### Minimum direct gap and electron affinity of films with (100) faces

The minimum direct gap and electron affinity shown here for 8 films with (100) faces were obtained by calculation, with rev-vdW-DF2 as the method and CP2K as the program. The geometry of each crystal comes from an earlier relaxation with r2SCAN.

| crystal | crystal structure | film | minimum direct gap (eV) | electron affinity (eV) |
|---|---|---|---|---|
| AlInTl2Se4(100) | I-42m | 8.0 Å | 1.1 | 5.0 |
| Ag2HgSiTe4(100) | I-42m | 9.4 Å | 0.6 | 4.8 |
| Al4GaSb5(100) | Imm2 | 8.7 Å | 0.8 | 4.1 |
| Sn4PbTe4Se(100) | I4/mmm | 4.4 Å | 1.1 | 3.8 |
| SrAgSF(100) | P4/nmm | 4.0 Å | 1.2 | 3.7 |
| ZrSe2(100) | Pca2_1 | 6.7 Å | 0.9 | 3.7 |
| In3As2P(100) | I-4m2 | 4.3 Å | 1.4 | 3.7 |
| BaMgSi(100) | P4/nmm | 4.6 Å | 0.4 | 2.0 |

No crystal in the table exceeds In3As2P(100) in minimum direct gap, which reaches 1.4 eV there, and none falls below BaMgSi(100), at 0.4 eV. Knowing the minimum direct gap of a crystal in this table tells us little about its electron affinity.